Calculations with rev-vdW-DF2, run in VASP 6.6.1, provide the lattice parameter a, formation energy and band gap of the 11 crystals of space group R3 that contain bromine in the table below. The formula alone fixes the mean atomic mass, so this column does not depend on the calculations.

\begin{tabular}{lrrrr}
\hline
crystal & a (Å) & formation energy (eV/atom) & mean atomic mass (u) & band gap (eV) \\
\hline
CrFeBr3F3 & 5.901 & -1.55 & 50.57 & 0.511 \\
CrCoBr3Cl3 & 6.037 & -0.93 & 57.12 & 0.919 \\
VFeBr6 & 6.370 & -0.90 & 73.28 & 0.000 \\
CrFeBr3Cl3 & 6.208 & -0.96 & 56.74 & 0.387 \\
NiSnBr6 & 6.513 & -0.79 & 82.10 & 0.995 \\
MnCrBr3Cl3 & 6.170 & -1.06 & 56.62 & 0.000 \\
Cr2Br3Cl3 & 6.151 & -1.15 & 56.26 & 1.416 \\
MnFeBr6 & 6.378 & -0.79 & 73.78 & 0.000 \\
CrNiBr3Cl3 & 6.079 & -0.87 & 57.09 & 0.000 \\
CrRuBr3Cl3 & 6.140 & -0.86 & 62.39 & 0.000 \\
LiTaAuBr6 & 6.768 & -0.99 & 96.03 & 0.000 \\
\hline
\end{tabular}

The mean atomic mass and the lattice parameter a tend to rise together: a higher mean atomic mass usually comes with a larger lattice parameter a. Compare CrCoBr3Cl3 with MnCrBr3Cl3: the mean atomic mass is 57.12 u for CrCoBr3Cl3 and 56.62 u for MnCrBr3Cl3, while the lattice parameter a is 6.037 Å and 6.170 Å. So the crystal with the higher mean atomic mass here has the smaller lattice parameter a. The lattice parameter a ranges from 5.901 Å for CrFeBr3F3 to 6.768 Å for LiTaAuBr6.